# Films that contain aluminium: calculated electron affinity, ionisation energy and minimum direct gap

Using PBEsol as implemented in Quantum ESPRESSO, we computed the electron affinity, ionisation energy and minimum direct gap of 12 films that contain aluminium. The table below summarizes these values.

```
crystal             crystal structure                    film  electron affinity (eV)  ionisation energy (eV)  minimum direct gap (eV)
AlGa3As2P2(010)                    Cm                   5.9 Å                    5.04                    5.29                     0.44
Al2GaP3(010)                        –  12 Å, P at the surface                    4.39                    5.55                     1.69
AlGa4As5(100)                     I-4                  13.5 Å                    4.11                    4.92                     0.89
AlP(11-20)                   wurtzite                   7.7 Å                    4.09                    5.88                     1.80
AlCuSe2(110)                    I-42d                   7.9 Å                    4.04                    5.37                     1.59
AlCuTe2(11-20)                   P3m1                   4.2 Å                    3.47                    5.20                     1.73
Al3In2B5N10(11-20)                  –  7 Å, In at the surface                    3.43                    4.13                     0.91
AlGaB2N4(010)                      Cm                   5.7 Å                    2.93                    5.42                     2.49
Sc3Al2N5(010)                    Immm                   4.4 Å                    2.66                    3.82                     1.16
TaAlO4(001)                      C2/m                   6.2 Å                    2.54                    6.88                     4.34
ScAl3N4(11-20)                   P3m1                   6.4 Å                    2.54                    5.15                     2.65
LaAlO3(11-20)                    R-3c                   5.4 Å                    2.20                    5.88                     3.77
```

Of all the entries, TaAlO4(001) reaches the highest ionisation energy, 6.88 eV, whereas Sc3Al2N5(010) shows the lowest, 3.82 eV. The ionisation energy and the minimum direct gap largely move together, so a higher ionisation energy mostly comes with a larger minimum direct gap.

Compare Al2GaP3(010) with ScAl3N4(11-20). The ionisation energy is higher for Al2GaP3(010) (5.55 eV against 5.15 eV), but the minimum direct gap of Al2GaP3(010) is smaller (1.69 eV against 2.65 eV). The same kind of exception also appears for AlGa3As2P2(010) and Sc3Al2N5(010), where the higher ionisation energy belongs to AlGa3As2P2(010) (5.29 eV against 3.82 eV) and yet the minimum direct gap of AlGa3As2P2(010) is smaller, at 0.44 eV compared with 1.16 eV for Sc3Al2N5(010). Of the entries, 4 crystals contain nitrogen, and their mean ionisation energy is 4.63 eV, whereas the remaining crystals average 5.62 eV.